**Crystals of space group P-6m2: elastic constant C13, elastic constant C44 and formation energy**

This file holds elastic constant C13, elastic constant C44 and formation energy for 8 crystals of space group P-6m2. The values come from MACE-MPA-0 calculations run in MACE 0.3.16.

```
crystal     C13 (GPa)  C44 (GPa)  formation energy (eV/atom)
TiWSi2          147.3       97.8                     -0.2203
NiPdRu2Si2      188.8       76.9                     -0.3134
Sc2ZnSnO6       113.8       56.8                     -2.4854
V2SiS2N2         74.7       50.6                     -0.7746
Na2SrSnO4        27.0       40.7                     -1.8749
Na2LiSbO4        27.3       33.2                     -1.4597
NdFeAuSi3        80.8       16.7                     -0.3015
K3ICl2            8.1        7.4                     -1.8634
```

The highest elastic constant C44 belongs to TiWSi2 (97.8 GPa). The lowest elastic constant C44 belongs to K3ICl2 (7.4 GPa). In most cases, the elastic constant C44 is higher where the elastic constant C13 is higher. This is a tendency, not a rule. The trend does not hold for NdFeAuSi3 and Na2SrSnO4. Elastic constant C13: 80.8 GPa for NdFeAuSi3, 27.0 GPa for Na2SrSnO4. Elastic constant C44: 16.7 GPa for NdFeAuSi3, 40.7 GPa for Na2SrSnO4. So NdFeAuSi3 has the higher elastic constant C13, but its elastic constant C44 is lower. Mean elastic constant C44: 60.5 GPa for the 4 crystals that contain silicon, 34.5 GPa for the others.

Whether a crystal can be made is not shown by these calculations. Some entries are known only in theory.